Crystals of space group Pmn2_1 that contain hydrogen: lattice parameter b and lattice parameter a

The table below lists the lattice parameter b and lattice parameter a of 6 crystals of space group Pmn2_1 that contain hydrogen. All values were calculated with PET-OMAD-S using UPET.

```json
[
  {"crystal": "CaPbH4", "b (Å)": 5.947, "a (Å)": 3.58},
  {"crystal": "YHO2", "b (Å)": 4.778, "a (Å)": 3.47},
  {"crystal": "InHO2", "b (Å)": 4.559, "a (Å)": 3.29},
  {"crystal": "LuHO2", "b (Å)": 4.852, "a (Å)": 3.26},
  {"crystal": "GaHO2", "b (Å)": 4.307, "a (Å)": 2.97},
  {"crystal": "AlHO2", "b (Å)": 4.187, "a (Å)": 2.84}
]
```

Among the crystals in the table, CaPbH4 has the largest lattice parameter a (3.58 Å), and AlHO2 has the smallest lattice parameter a (2.84 Å). Crystals with a larger lattice parameter a tend to have a larger lattice parameter b as well. The tendency is not without exceptions. Compare YHO2 with LuHO2: the lattice parameter a of YHO2, 3.47 Å, is larger than the 3.26 Å of LuHO2, and yet the lattice parameter b of YHO2, 4.778 Å, is smaller than that of LuHO2, 4.852 Å. A clear trend appears in AlHO2 2.84 Å, GaHO2 2.97 Å, InHO2 3.29 Å, where only one element changes down a group: the lattice parameter a increases from each crystal to the next.